Listed below are 8 films with (001) faces. For each, the ionisation energy and minimum direct gap were obtained by calculation with PW91 in GPAW. Structural relaxation preceded the calculations and was carried out with PBE.

\begin{tabular}{lrrrr}
\hline
crystal & crystal structure & film & ionisation energy (eV) & minimum direct gap (eV) \\
\hline
NbInO4(001) & P2/c & 7.8 Å & 6.6 & 2.37 \\
Ag2CO3(001) & P2\_1/m & 5.0 Å & 5.8 & 1.81 \\
NaLuO2(001) & I4\_1/amd & 10.1 Å & 4.3 & 2.77 \\
MgO(001) & rock salt & 17.0 Å & 5.3 & 3.63 \\
SiO2(001) & P4\_12\_12 & 7.1 Å & 7.9 & 3.95 \\
BaWO4(001) & I4\_1/a & 9.7 Å & 7.0 & 4.48 \\
WSBr(001) & F-43m & 15.1 Å & 4.7 & 0.62 \\
Sc2AlN3(001) & I4/mmm & 13.1 Å & 3.1 & 0.19 \\
\hline
\end{tabular}

With respect to the minimum direct gap, the extremes are BaWO4(001) at 4.48 eV and Sc2AlN3(001) at 0.19 eV. Crystals with a larger minimum direct gap tend to have a higher ionisation energy as well. Of NaLuO2(001) and Ag2CO3(001), it is NaLuO2(001) that has the larger minimum direct gap (2.77 eV, against 1.81 eV for Ag2CO3(001)). Its ionisation energy, however, is lower: 4.3 eV against 5.8 eV.